Screening of crystals of space group Cm that contain tellurium by formation energy, maximum zone-centre phonon frequency without LO shift, minimum optical phonon frequency and Poisson's ratio

Using SevenNet with SevenNet-0, we computed the formation energy, maximum zone-centre phonon frequency without LO shift, minimum optical phonon frequency and Poisson's ratio for a set of 10 crystals of space group Cm that contain tellurium, listed in the table that follows.

\begin{tabular}{lrrrr}
\hline
crystal & formation energy (eV/atom) & max. phonon at Γ, no LO shift (cm⁻¹) & min. optical phonon at Γ (cm⁻¹) & Poisson's ratio \\
\hline
CaMg2CdTe4 & -0.917 & 240.6 & 29 & 0.385 \\
Sc2Ge2Te5 & -0.697 & 179.4 & 32 & 0.278 \\
MgZn2CdTe4 & -0.588 & 254.9 & 35 & 0.354 \\
Zn5Te3Se2 & -0.569 & 188.3 & 46 & 0.342 \\
Zn2PbTe2Se & -0.454 & 176.1 & 14 & 0.364 \\
Zn5HgTe6 & -0.439 & 164.1 & 35 & 0.344 \\
Ge6TeSe5 & -0.218 & 178.7 & 48 & 0.326 \\
Cu2HgSiTe3S & -0.193 & 469.0 & 27 & 0.366 \\
Hg5Te3Se2 & -0.193 & 147.7 & 15 & 0.394 \\
Au2HgSiTe3S & -0.170 & 469.6 & 14 & 0.419 \\
\hline
\end{tabular}

- At the top of the range, the Poisson's ratio of Au2HgSiTe3S is highest, at 0.419. At the bottom sits Sc2Ge2Te5, with 0.278.
- There is a general tendency for a higher minimum optical phonon frequency to come with a lower Poisson's ratio, with some exceptions.
- Not every crystal fits, though. CaMg2CdTe4 has a minimum optical phonon frequency of 29 cm⁻¹ against 14 cm⁻¹ for Zn2PbTe2Se, but its Poisson's ratio, at 0.385, is higher than the 0.364 of Zn2PbTe2Se.
- The 4 crystals that contain mercury have a mean Poisson's ratio of 0.381, compared with 0.342 for the rest.